Each row is one of 16 crystals that contain hafnium, with its calculated transverse speed of sound, Poisson's ratio, shear modulus and density. The method was r2SCAN, and the program was the unnamed code.

| crystal | structure | transverse speed of sound (km/s) | Poisson's ratio | shear modulus (GPa) | density (g/cm³) |
|---|---|---|---|---|---|
| Hf2Ni3S2 | R-3m | 2.534 | 0.31 | 62.37 | 9.7 |
| HfCdO3 | R3c | 3.015 | 0.31 | 80.16 | 8.8 |
| HfTiNi2O6 | R3 | 3.438 | 0.31 | 81.45 | 6.9 |
| Hf3TiO8 | Immm | 3.646 | 0.29 | 108.87 | 8.2 |
| HfGeO4 | P2_1/c | 3.861 | 0.28 | 119.66 | 8.0 |
| La4Zr3HfO14 | R-3m | 3.737 | 0.28 | 90.59 | 6.5 |
| BaCaHf2O6 | P4/mmm | 3.604 | 0.26 | 96.59 | 7.4 |
| Zr3HfN4 | Cmmm | 4.237 | 0.25 | 158.51 | 8.8 |
| ZrHf2TiN4 | I-4m2 | 4.103 | 0.24 | 171.00 | 10.2 |
| ZrHfTi2N4 | I-4m2 | 4.606 | 0.24 | 172.42 | 8.1 |
| Zr2HfAlN | Cmcm | 3.572 | 0.23 | 98.92 | 7.8 |
| Hf3AlN | Cmcm | 3.058 | 0.23 | 107.70 | 11.5 |
| ZrHf2AlN | Cmc2_1 | 3.286 | 0.23 | 103.68 | 9.6 |
| HfTi2CN2 | I4/mmm | 4.893 | 0.21 | 197.15 | 8.2 |
| HfTa3C4 | Pm-3m | 4.120 | 0.20 | 237.94 | 14.0 |
| HfTiC2 | P4/nmm | 4.558 | 0.19 | 189.37 | 9.1 |

Sort the rows by shear modulus, and the transverse speed of sound mostly rises along with it. One exception is Hf3AlN. Its shear modulus is higher than that of La4Zr3HfO14, 107.70 GPa against 90.59 GPa. Yet its transverse speed of sound is lower, 3.058 km/s against 3.737 km/s. Here too the tendency fails. The shear modulus of HfTa3C4 (237.94 GPa) is higher than that of ZrHfTi2N4 (172.42 GPa), but the transverse speed of sound of HfTa3C4 (4.120 km/s) is lower than that of ZrHfTi2N4 (4.606 km/s). At the top for transverse speed of sound stands HfTi2CN2, with 4.893 km/s. At the bottom stands Hf2Ni3S2, with 2.534 km/s. Of the crystals, 3 contain carbon. Their mean transverse speed of sound is 4.524 km/s, against 3.592 km/s for the others.